Crystals that contain zirconium compared by densities of states near the Fermi level

Using ABINIT with PBE, we obtained the densities of states near the Fermi level of 8 crystals that contain zirconium, listed in the table below. Structures used here come from earlier relaxations with PBEsol. The mean atomic mass listed here is derived from the formula rather than calculated.

| crystal | structure | mean atomic mass (u) | DOS within 0.2 eV of the Fermi level (states/eV per atom) |
|---|---|---|---|
| ZrCdH6 | R-3m | 26.2 | 0.146 |
| Zr4C3N | R-3m | 51.9 | 0.166 |
| Zr2TiTaSi4 | Pmmm | 65.5 | 0.498 |
| ZrMoC | P31m | 66.4 | 0.615 |
| MgZrGaRu | F-43m | 71.6 | 0.608 |
| Zr2Hf2C3N | R-3m | 73.7 | 0.148 |
| ZrTiSe4 | I-4m2 | 75.8 | 0.242 |
| ZrWN | P3m1 | 96.4 | 0.314 |

We find no clear link between the mean atomic mass and the density of states near the Fermi level for this set of crystals. Among the 3 crystals that contain nitrogen, the density of states near the Fermi level averages 0.209 states/eV per atom. Outside this group the average is 0.422 states/eV per atom. No crystal in the table exceeds the density of states near the Fermi level of ZrMoC, and none falls below that of ZrCdH6.